# Band gap and lattice parameter a of crystals with the spinel structure

Below you'll find band gap and lattice parameter a for 20 crystals with the spinel structure. These are calculated values. I used GPAW with r2SCAN. The mean atomic mass only depends on the formula. It isn't one of the calculated values.

```
crystal   band gap (eV)   a (Å)  mean atomic mass (u)
MgAl2O4            6.15   8.107                    20
MgGa2O4            4.07   8.372                    33
CaCo2O4            1.69   8.440                    32
MnGa2O4            1.55   8.478                    37
Hf2SiN4            0.00   8.651                    63
CdRh2O4            1.19   8.831                    55
Ti2CuS4            0.00   9.987                    41
ZnAl2S4            2.89  10.016                    35
CaCo2S4            1.26  10.119                    41
MgCr2S4            1.66  10.181                    37
MgAl2S4            2.98  10.192                    30
CuRh2Se4           0.00  10.326                    84
ZnIn2S4            1.88  10.626                    60
CaCo2Se4           0.97  10.650                    68
MgSc2S4            2.01  10.662                    35
MgAl2Se4           2.19  10.770                    56
MgIn2S4            2.21  10.794                    55
ZnIn2Se4           0.77  11.157                    87
Y2CdSe4            1.08  11.721                    87
CaY2Se4            2.58  11.975                    76
```

If you sort by mean atomic mass, the lattice parameter a mostly rises along with it. A higher mean atomic mass tends to mean a larger lattice parameter a. Hf2SiN4 and MgSc2S4 go against this. Hf2SiN4 has the higher mean atomic mass of the two (63 u against 35 u), but its lattice parameter a is smaller: 8.651 Å against 10.662 Å. Another case is MnGa2O4 against MgAl2S4. With 37 u against 30 u, MnGa2O4 has the higher mean atomic mass. Even so, its lattice parameter a is smaller: 8.478 Å for MnGa2O4 and 10.192 Å for MgAl2S4. Of all these crystals, CaY2Se4 has the largest lattice parameter a and MgAl2O4 the smallest. The values are 11.975 Å and 8.107 Å. The series MgAl2O4 8.107 Å, MgAl2S4 10.192 Å, MgAl2Se4 10.770 Å changes just one element, down a group. The lattice parameter a goes up each time.